## Comparison of maximum atomic spin moment and density of states near the Fermi level across point defects in crystals that contain tungsten

Below are the maximum atomic spin moment and density of states near the Fermi level of 9 point defects in crystals that contain tungsten. Every value was computed with PBE using CP2K 2026.2. Before these calculations, all structures had been relaxed using PBE+D3(BJ).

| crystal | crystal structure | defect | max. spin moment of an atom (μB) | DOS within 0.4 eV of the Fermi level (states/eV per atom) |
|---|---|---|---|---|
| NbWS4 | P-6m2 | V-doped, cell of 24 atoms | 0.0 | 0.37 |
| VWMo2Se8 | P-6m2 | Se vacancy (site 2 of 4), cell of 35 atoms | 0.3 | 0.20 |
| VWO4 | P-6m2 | As-doped, cell of 24 atoms | 0.7 | 0.35 |
| NbVW2S8 | Pmm2 | S vacancy (site 3 of 4), cell of 23 atoms | 1.0 | 0.36 |
| VWS4 | P-6m2 | 25% As | 0.6 | 0.41 |
| TiWTe2S2 | P-6m2 | S-on-W antisite, cell of 24 atoms | 0.5 | 0.53 |
| TaWS4 | P-6m2 | V-doped, cell of 24 atoms | 1.2 | 0.30 |
| VWSeS3 | P3m1 | S-on-W antisite, cell of 24 atoms | 0.9 | 0.45 |
| VWSe2S2 | P-6m2 | P-doped, cell of 24 atoms | 0.8 | 0.34 |

In this set, V-doped NbWS4 has the smallest maximum atomic spin moment, at 0.0 μB, and V-doped TaWS4 the largest maximum atomic spin moment, at 1.2 μB. The table shows no clear relationship between the density of states near the Fermi level and the maximum atomic spin moment.